This table gives calculated values of the effective electron mass, band gap and effective hole mass for 15 crystals of four elements. The calculations were carried out with HSE06 in the unnamed code. Before these calculations, the structures had been relaxed with r2SCAN.

```
crystal     structure  electron mass (mₑ)  band gap (eV)  hole mass (mₑ)
GaAuSnS4          I-4                0.21          1.878           0.444
Al4CdAs4S         R3m                0.34          2.271           0.323
ZnAg2GeTe4        I-4                0.09          0.872           0.179
Zn3Si2GeP6         C2                0.21          1.360           0.276
Al3SbAsP         P3m1                0.33          1.115           0.258
Hf2InPt2Sb      I-42d                0.64          1.181           0.402
Cd2Ge2Sb3P         C2                0.03          0.355           0.064
MgAg2SnSe4      I-42m                0.14          1.016           0.314
CuSiAsS           R3m                0.26          1.034           0.373
CuCNO              Cm                1.31          3.940           2.953
ScPSe2S2           C2                0.94          1.910           1.165
GaPSe2S2           C2                0.76          2.809           0.749
LiGaSnS4          I-4                0.39          3.372           0.756
CdAg2GeSe4      I-42m                0.10          0.846           0.239
Cu2AgPSe4       I-42m                0.13          1.250           0.273
```

- Of all the entries, Cd2Ge2Sb3P shows the smallest effective hole mass and CuCNO the largest, with values of 0.064 mₑ and 2.953 mₑ respectively.
- The effective hole mass and the effective electron mass tend to rise together: most crystals with a larger effective hole mass also have a larger effective electron mass.
- Not every pair follows this rule. With 0.444 mₑ against 0.323 mₑ, GaAuSnS4 has a larger effective hole mass than Al4CdAs4S, but its effective electron mass is smaller: 0.21 mₑ compared with 0.34 mₑ.
- Grouping the table shows a difference in effective hole mass: a mean of 1.200 mₑ for the 3 crystals that contain copper, and 0.431 mₑ for the rest.